Calculated volume per atom, effective electron mass and maximum zone-centre phonon frequency without LO shift of crystals that contain lithium

The volume per atom, effective electron mass and maximum zone-centre phonon frequency without LO shift of 8 crystals that contain lithium appear in the table that follows. They come from calculations with PBE, carried out in GPAW. Unlike the other columns, the mean atomic mass needs no calculation beyond the formula itself. These calculations say nothing about whether each crystal can be made, and a number of them exist only on paper.

| crystal | volume per atom (Å³) | electron mass (mₑ) | mean atomic mass (u) | max. phonon at Γ, no LO shift (cm⁻¹) |
|---|---|---|---|---|
| LiAg3Br4 (C2/m) | 24.215 | 0.2 | 81 | 186.71 |
| KLiCu2Te2 (P-3m1) | 23.835 | 0.2 | 71 | 270.50 |
| LiInS2 (I-42d) | 23.370 | 0.3 | 46 | 359.98 |
| LiGaS2 (I-42d) | 20.745 | 0.4 | 35 | 367.44 |
| KLi4Ag3S4 (P-43m) | 19.835 | 0.2 | 43 | 322.93 |
| Li4InAg3S4 (P-43m) | 19.782 | 0.7 | 50 | 307.91 |
| LiCrAsCl (P3m1) | 18.071 | 1.0 | 42 | 317.64 |
| LiCoO2 (R-3m) | 8.302 | 1.6 | 24 | 570.25 |

As a general tendency, where the volume per atom is larger, the effective electron mass is smaller. Compare LiInS2 with KLi4Ag3S4. The volume per atom of LiInS2 is larger (23.370 Å³ against 19.835 Å³), while its effective electron mass is larger (0.3 mₑ against 0.2 mₑ).